Below you will find lattice parameter c, formation energy, shear modulus and Poisson's ratio of 8 crystals of the NiAs type. The numbers come from PET-OMAD-S calculations run in UPET 0.3.1.

<table>
<tr><th>crystal</th><th>c (Å)</th><th>formation energy (eV/atom)</th><th>shear modulus (GPa)</th><th>Poisson's ratio</th></tr>
<tr><td>GaAs</td><td>6.28</td><td>-0.024</td><td>11.5</td><td>0.428</td></tr>
<tr><td>CdSe</td><td>6.56</td><td>-0.436</td><td>12.3</td><td>0.416</td></tr>
<tr><td>PdGe</td><td>5.53</td><td>-0.409</td><td>31.2</td><td>0.392</td></tr>
<tr><td>PdSi</td><td>5.40</td><td>-0.472</td><td>39.5</td><td>0.385</td></tr>
<tr><td>InN</td><td>5.64</td><td>0.318</td><td>42.8</td><td>0.379</td></tr>
<tr><td>AlAs</td><td>5.93</td><td>-0.262</td><td>28.0</td><td>0.349</td></tr>
<tr><td>ZrSi</td><td>6.96</td><td>-0.544</td><td>41.7</td><td>0.332</td></tr>
<tr><td>MgS</td><td>6.16</td><td>-1.469</td><td>42.4</td><td>0.239</td></tr>
</table>

The highest shear modulus in the table belongs to InN, at 42.8 GPa, and the lowest to GaAs, at 11.5 GPa. In most cases a higher shear modulus goes along with a lower Poisson's ratio. Compare PdSi with AlAs: PdSi has the higher shear modulus, 39.5 GPa against 28.0 GPa, and still its Poisson's ratio is higher, 0.385 against 0.349. The shear modulus hardly differs between ZrSi (41.7 GPa) and MgS (42.4 GPa), while the Poisson's ratio clearly does (0.332 and 0.239).